**Calculated density of states near the Fermi level and volume per atom of crystals that contain gold**

Below are the density of states near the Fermi level and volume per atom of 6 crystals that contain gold. None of these numbers comes from experiment. They were all calculated in GPAW 26.7.0 at the PBEsol+D3(BJ) level.

\begin{tabular}{lrrr}
\hline
crystal & structure & DOS within 0.2 eV of the Fermi level (states/eV per atom) & volume per atom (Å³) \\
\hline
InAg2Au & P-6m2 & 0.234 & 17.4 \\
InCu2Au & F-43m & 0.257 & 14.8 \\
Ag2AuSn & P-3m1 & 0.286 & 18.0 \\
Ag2AuBi & P-6m2 & 0.312 & 19.5 \\
AuSn & NiAs type & 0.320 & 21.7 \\
Ag2AuSb & P-6m2 & 0.330 & 18.3 \\
\hline
\end{tabular}

Now compare density of states near the Fermi level and volume per atom. Crystals with a higher density of states near the Fermi level mostly have a larger volume per atom as well. This is a tendency, not a strict rule. The trend does not hold for every pair. Compare InCu2Au with InAg2Au. The density of states near the Fermi level of InCu2Au is 0.257 states/eV per atom, that of InAg2Au is 0.234 states/eV per atom. But the volume per atom of InCu2Au is smaller, at 14.8 Å³ against 17.4 Å³. In this set, AuSn has the largest volume per atom: 21.7 Å³. InCu2Au lies at the other end, with 14.8 Å³.